# Table of substitution energy and distance to the site's neighbours for iron-doped crystals that contain sulfur

We calculated the substitution energy and distance to the site's neighbours of 10 iron-doped crystals that contain sulfur with PET-OMat-S. The runs were done in UPET 0.3.1. The table shows the results.

```
crystal   crystal structure                             defect  substitution energy (eV)  mean distance to neighbours (Å)
MnS                    R-3m         Fe-doped, cell of 28 atoms                       0.7                           2.4666
NiSbS                 P2_13         Fe-doped, cell of 24 atoms                       0.1                           2.4052
CoSbS                Pmn2_1         Fe-doped, cell of 24 atoms                       0.2                           2.3933
MnZnS2                 P3m1         Fe-doped, cell of 36 atoms                       0.9                           2.3428
TaS2                      –  Fe-doped, sheet, cell of 36 atoms                       1.8                           2.3353
Co9S8                 Fm-3m         Fe-doped, cell of 34 atoms                       0.0                           2.3033
MoS2                      –  Fe-doped, sheet, cell of 36 atoms                       2.5                           2.3033
Cu2SiS3                  Cc         Fe-doped, cell of 36 atoms                       0.6                           2.2631
Ni3Pb2S2               R-3m         Fe-doped, cell of 28 atoms                       0.6                           2.2017
CoNi2S4            I4_1/amd         Fe-doped, cell of 28 atoms                       0.0                           2.1056
```

The largest value of the distance to the site's neighbours is 2.4666 Å, for Fe-doped MnS. The smallest is 2.1056 Å, for Fe-doped CoNi2S4. In this table, the substitution energy does not follow the distance to the site's neighbours in any clear way. Among the crystals, 3 contain nickel. On average, their distance to the site's neighbours is 2.2375 Å. The remaining crystals average 2.3440 Å.